For 12 crystals that contain tungsten, the elastic constant C44, bulk modulus and mean nearest-neighbour distance were calculated with PET-OMat-S using UPET. The results are collected in the following table.

| crystal | C44 (GPa) | bulk modulus (GPa) | mean nearest-neighbour distance (Å) |
|---|---|---|---|
| TiRu2W (P4/mmm) | 121 | 249.54 | 2.65 |
| AlWN2 (P3m1) | 78 | 234.81 | 1.91 |
| TaW6Mo (R-3m) | 132 | 276.94 | 2.74 |
| Ru3WSi2 (P4/mmm) | 114 | 264.61 | 2.54 |
| ReW3 (P4/mmm) | 145 | 302.40 | 2.74 |
| Al10CoW (R-3) | 58 | 115.23 | 2.69 |
| Ta2CoW (Heusler) | 95 | 205.87 | 2.74 |
| TaNbW2Mo4 (R-3m) | 115 | 247.25 | 2.77 |
| NbCrW2As2 (P4mm) | 82 | 156.48 | 2.62 |
| CoW15 (Pm-3m) | 133 | 281.22 | 2.74 |
| Cr7W6 (R-3m) | 57 | 245.93 | 2.53 |
| HfW5N6 (P-6m2) | 161 | 350.66 | 2.18 |

No crystal in the table exceeds the bulk modulus of HfW5N6, which is 350.66 GPa, and none falls below that of Al10CoW, which is 115.23 GPa. As a rule, the crystals whose elastic constant C44 is higher are also those whose bulk modulus is higher. The tendency is not without exceptions.

Not every pair follows the trend, however. NbCrW2As2 has a higher elastic constant C44 than Cr7W6, with 82 GPa compared with 57 GPa, but its bulk modulus of 156.48 GPa is lower than the 245.93 GPa of Cr7W6. With an elastic constant C44 of 58 GPa, Al10CoW is close to Cr7W6 (57 GPa). Their bulk moduli, however, are clearly different: 115.23 GPa for Al10CoW and 245.93 GPa for Cr7W6.